Below you find the outward shift of the neighbours and maximum shift of a host atom for 11 platinum vacancies. The numbers are calculated values. We used EAM in LAMMPS.

```
crystal    crystal structure                                                defect  mean outward shift of neighbours (Å)  max. shift of a host atom (Å)
Pt                       fcc                          Pt vacancy, cell of 26 atoms                                 −0.02                           0.02
AgPt                    R-3m                          Pt vacancy, cell of 31 atoms                                 −0.03                           0.07
PdPt2                 I4/mmm                          Pt vacancy, cell of 26 atoms                                 −0.04                           0.05
PdPt                    R-3m                          Pt vacancy, cell of 31 atoms                                 −0.04                           0.06
FePt3             Cu3Au type                          Pt vacancy, cell of 31 atoms                                 −0.05                           0.07
CoPt                  P4/mmm                          Pt vacancy, cell of 31 atoms                                 −0.06                           0.08
Cu3AgPt                  R3m                          Pt vacancy, cell of 34 atoms                                 −0.06                           0.10
Pt6WMo2                 C2/m  Pt vacancy (next to 5 Mo and 7 Pt), cell of 26 atoms                                 −0.06                           0.08
FeNi2Pt                 Cmmm                          Pt vacancy, cell of 31 atoms                                 −0.07                           0.16
Fe6CoPt               P4/mmm                          Pt vacancy, cell of 31 atoms                                 −0.09                           0.09
Al2NiCuPt               P3m1                          Pt vacancy, cell of 29 atoms                                 −0.19                           1.06
```

The maximum shift of a host atom and the outward shift of the neighbours mostly move in opposite directions here. Where the maximum shift of a host atom is larger, the outward shift of the neighbours is usually smaller. The tendency does not always hold. For the Pt vacancy in AgPt the maximum shift of a host atom is 0.07 Å, for the Pt vacancy in PdPt2 it is 0.05 Å. The outward shift of the neighbours of the Pt vacancy in AgPt is −0.03 Å, which is larger than the −0.04 Å of the Pt vacancy in PdPt2. The outward shift of the neighbours spans a range from −0.19 Å for the Pt vacancy in Al2NiCuPt to −0.02 Å for the Pt vacancy in Pt.